# Table of change in volume per atom and distance to the site's neighbours: point defects in crystals that contain mercury

Here are the change in volume per atom and distance to the site's neighbours of 14 point defects in crystals that contain mercury. None of these values is taken from experiment: each comes from my own MACE-MPA-0 calculation in MACE 0.3.16.

| crystal | crystal structure | defect | change in volume (%) | mean distance to neighbours (Å) |
|---|---|---|---|---|
| CdHg5Te6 | P1 | 16.7% Bi | -0.811 | 3.00 |
| MnHgSe2 | Cm | Cu-doped, cell of 32 atoms | -1.857 | 2.48 |
| Cd3Hg3Te4Se2 | Cm | Ag-doped, cell of 24 atoms | -1.005 | 2.77 |
| ZnHgSe2 | R3m | Ga-doped, cell of 28 atoms | -1.468 | 2.47 |
| Cr2HgS4 | spinel | Cu-doped, cell of 28 atoms | -3.258 | 2.36 |
| KHgAs | P6_3/mmc | Ga-doped, cell of 24 atoms | -1.123 | 2.53 |
| MgHgS2 | P-4m2 | Au-doped, cell of 32 atoms | -0.685 | 2.53 |
| CdHgS2 | R3m | Zn-doped, cell of 28 atoms | -2.135 | 2.38 |
| Mg2Hg2TeSe3 | P3m1 | As-doped, cell of 32 atoms | -1.383 | 2.55 |
| MgHgTeSe | R3m | P-doped, cell of 28 atoms | -0.773 | 2.49 |
| HgZnTe2 | P3m1 | 16.7% Bi | 1.843 | 3.19 |
| Zn5Hg3S8 | P3m1 | Tl-doped, cell of 48 atoms | 0.366 | 2.63 |
| CdHgTeS | P-4m2 | 25% Ga | -1.537 | 2.54 |
| Hg2TeS | P-4m2 | 25% Br, −0.5% biaxial strain in the (001) plane | 3.477 | 3.03 |

Crystals with a larger change in volume per atom mostly have a larger distance to the site's neighbours as well. Not every pair follows this. For P-doped MgHgTeSe the change in volume per atom is -0.773 % and for As-doped Mg2Hg2TeSe3 it is -1.383 %, so P-doped MgHgTeSe has the larger change in volume per atom, yet the distance to the site's neighbours of P-doped MgHgTeSe, 2.49 Å, is smaller than that of As-doped Mg2Hg2TeSe3, 2.55 Å. In this table Hg2TeS with 25% Br has the largest change in volume per atom, 3.477 %, and Cu-doped Cr2HgS4 the smallest, -3.258 %.